# Computed values for films that contain potassium: mean nearest-neighbour distance, band gap and electron affinity

Calculated with PBE in VASP 6.6.1, the mean nearest-neighbour distance, band gap and electron affinity of 8 films that contain potassium are set out below.

| crystal | crystal structure | film | mean nearest-neighbour distance (Å) | band gap (eV) | electron affinity (eV) |
|---|---|---|---|---|---|
| KLaTi2O6(100) | I-42m | 11.1 Å | 2.01 | 2.38 | 3.6 |
| KScTeS(11-20) | R3m | 6.1 Å | 2.74 | 1.11 | 3.2 |
| K2TaAgS4(010) | Fddd | 13.5 Å | 2.56 | 1.98 | 3.0 |
| KInS2(11-20) | R-3m | 5.9 Å | 2.68 | 1.66 | 2.9 |
| KYS2(11-20) | R-3m | 8.1 Å | 2.77 | 2.53 | 2.2 |
| KNaTe(001) | Pnma | 18.7 Å | 3.23 | 1.81 | 1.8 |
| CsKBr2(11-20) | R-3m | 9.9 Å | 3.33 | 3.78 | 1.7 |
| K5BrCl4(11-20) | R-3m | 9.1 Å | 3.10 | 4.04 | 1.6 |

At 3.6 eV, the electron affinity of KLaTi2O6(100) is the largest in the table. The electron affinity of K5BrCl4(11-20), at 1.6 eV, is the smallest. Crystals with a larger mean nearest-neighbour distance tend to have a smaller electron affinity. The tendency does not hold for KScTeS(11-20) and K2TaAgS4(010). Here the crystal with the larger mean nearest-neighbour distance, KScTeS(11-20) (2.74 Å against 2.56 Å), has the larger electron affinity (3.2 eV against 3.0 eV). Averaged over the 4 crystals that contain sulfur, the electron affinity is 2.8 eV. For the others the mean is 2.2 eV.